The electron affinity, band gap and ionisation energy of films that contain sodium

This table holds calculated electron affinity, band gap and ionisation energy for 9 films that contain sodium. The method was PBE, run in GPAW 26.7.0. The crystal structures were relaxed beforehand with PBEsol.

```
crystal         crystal structure                     film  electron affinity (eV)  band gap (eV)  ionisation energy (eV)
NaZnF3(001)                  Pnma                   10.8 Å                     3.4            3.8                    7.20
NaBr(110)               rock salt                    4.2 Å                     2.3            3.9                    6.19
Na2Li3I5(001)                   –  15 Å, Na at the surface                     1.6            4.1                    5.71
NaTlF2(11-20)                R-3m                    7.0 Å                     2.2            3.1                    5.32
NaBiSe2(11-20)                R3m                    9.8 Å                     3.8            1.4                    5.18
NaC(110)                 I4_1/acd                   11.8 Å                     1.7            3.2                    4.92
NaInTe2(101)               I4/mcm                   10.8 Å                     4.0            0.9                    4.92
Na2Zn2S3(010)              P2_1/c                    7.1 Å                     2.4            2.4                    4.82
NaSi2(001)                 P4_132                    6.4 Å                     3.9            0.2                    4.12
```

In electron affinity, NaInTe2(101) leads the table with 4.0 eV. Na2Li3I5(001) comes last with 1.6 eV. In most pairs of crystals, the one with the larger band gap has the smaller electron affinity. NaZnF3(001) and NaTlF2(11-20) break the tendency. With 3.8 eV, the band gap of NaZnF3(001) is larger than the 3.1 eV of NaTlF2(11-20). Its electron affinity, 3.4 eV, is larger than the 2.2 eV of NaTlF2(11-20).